Distance to the site's neighbours and substitution energy for a set of barium-doped crystals

Listed below are 10 barium-doped crystals together with their distance to the site's neighbours and substitution energy, as calculated in MACE at the MACE-MPA-0 level.

\begin{tabular}{lrrrr}
\hline
crystal & crystal structure & defect & mean distance to neighbours (Å) & substitution energy (eV) \\
\hline
CsO2 & I4/mmm & Ba-doped, cell of 24 atoms & 2.843 & -2.5 \\
KCaCO3F & P-6m2 & Ba-doped, cell of 28 atoms & 2.811 & -2.1 \\
Sr4As2O & I4/mmm & Ba-doped, cell of 35 atoms & 3.150 & 0.0 \\
SrGa2H2 & P-3m1 & Ba-doped, cell of 40 atoms & 2.665 & 0.0 \\
LaC2 & I4/mmm & Ba-doped, cell of 24 atoms & 2.933 & 1.4 \\
AcN & wurtzite & Ba-doped, cell of 36 atoms & 2.761 & 1.5 \\
LaTaO4 & Cmc2\_1 & Ba-doped, cell of 24 atoms & 2.826 & 2.8 \\
LaYAl2O6 & R32 & Ba-doped, cell of 40 atoms & 2.599 & 3.4 \\
Y6ScInN8 & C2/m & Ba-doped, cell of 32 atoms & 2.650 & 5.0 \\
LiTaO3 & R3c & Ba-doped, cell of 40 atoms & 2.515 & 9.5 \\
\hline
\end{tabular}

As a general trend, a crystal with a higher substitution energy tends to have a smaller distance to the site's neighbours. The trend does not hold for Ba-doped LaC2 and Ba-doped KCaCO3F. Although the substitution energy of Ba-doped LaC2 is higher (1.4 eV against −2.1 eV), its distance to the site's neighbours of 2.933 Å is larger than the 2.811 Å of Ba-doped KCaCO3F. Here the defects carry no charge, and the energies assume that atoms are exchanged with the pure elements.